The maximum shift of a host atom and outward shift of the neighbours of 13 point defects in crystals that contain tin, calculated at the PET-OMat-S level with UPET, are listed in the table.

<table>
<tr><th>crystal</th><th>crystal structure</th><th>defect</th><th>max. shift of a host atom (Å)</th><th>mean outward shift of neighbours (Å)</th></tr>
<tr><td>InCo3SnS2</td><td>R-3m</td><td>Co-on-In antisite, cell of 28 atoms</td><td>0.041</td><td>−0.04</td></tr>
<tr><td>Ni20Sn3B6</td><td>Fm-3m</td><td>B vacancy, cell of 28 atoms</td><td>0.050</td><td>0.01</td></tr>
<tr><td>Fe3Sn</td><td>P6_3/mmc</td><td>Fe vacancy, cell of 23 atoms</td><td>0.115</td><td>−0.02</td></tr>
<tr><td>PtSn2</td><td>fluorite</td><td>Sn vacancy, cell of 23 atoms</td><td>0.160</td><td>0.09</td></tr>
<tr><td>KInSn</td><td>half-Heusler</td><td>K-on-In antisite, cell of 24 atoms</td><td>0.161</td><td>0.16</td></tr>
<tr><td>Pd5GeSn</td><td>P4/mmm</td><td>Sn-on-Pd antisite (12-fold site), cell of 28 atoms</td><td>0.166</td><td>0.04</td></tr>
<tr><td>SnSiO4</td><td>Cmmm</td><td>Sn vacancy, −1.5% biaxial strain in the (010) plane, cell of 23 atoms</td><td>0.216</td><td>0.01</td></tr>
<tr><td>SiSnC2</td><td>P-4m2</td><td>C-on-Si antisite, cell of 32 atoms</td><td>0.243</td><td>−0.24</td></tr>
<tr><td>PbSnS2</td><td>C2/m</td><td>S vacancy (next to 4 Pb and 2 Sn), cell of 31 atoms</td><td>0.314</td><td>−0.07</td></tr>
<tr><td>Ti5Sn3</td><td>P6_3/mcm</td><td>Sn vacancy, cell of 31 atoms</td><td>0.356</td><td>−0.06</td></tr>
<tr><td>Si5Ge4Sn3C4</td><td>P3m1</td><td>Ge vacancy (site 4 of 4), cell of 47 atoms</td><td>0.459</td><td>−0.38</td></tr>
<tr><td>Si7Sn</td><td>Amm2</td><td>Sn vacancy, cell of 31 atoms</td><td>0.642</td><td>−0.36</td></tr>
<tr><td>Si3Sn</td><td>R3m</td><td>Si vacancy (next to 3 Si and 1 Sn), cell of 27 atoms</td><td>2.084</td><td>−0.46</td></tr>
</table>

In most cases, the maximum shift of a host atom is smaller where the outward shift of the neighbours is larger. One counterexample is found in the K-on-In antisite in KInSn, whose outward shift of the neighbours is larger than that of the Co-on-In antisite in InCo3SnS2 (0.16 Å against −0.04 Å) while its maximum shift of a host atom is larger (0.161 Å against 0.041 Å). A similar exception is presented by the Sn-on-Pd antisite in Pd5GeSn and the Fe vacancy in Fe3Sn. For the Sn-on-Pd antisite in Pd5GeSn, a larger outward shift of the neighbours was calculated (0.04 Å, compared with −0.02 Å for the Fe vacancy in Fe3Sn), but the maximum shift of a host atom obtained for the Sn-on-Pd antisite in Pd5GeSn (0.166 Å) is larger than that of the Fe vacancy in Fe3Sn, which amounts to 0.115 Å. Averaged over the 5 crystals that contain silicon, the outward shift of the neighbours amounts to −0.29 Å. The average over the rest of the table is 0.01 Å. Among the crystals listed, the K-on-In antisite in KInSn exhibits the largest outward shift of the neighbours, at 0.16 Å, while the Si vacancy in Si3Sn exhibits the smallest, at −0.46 Å.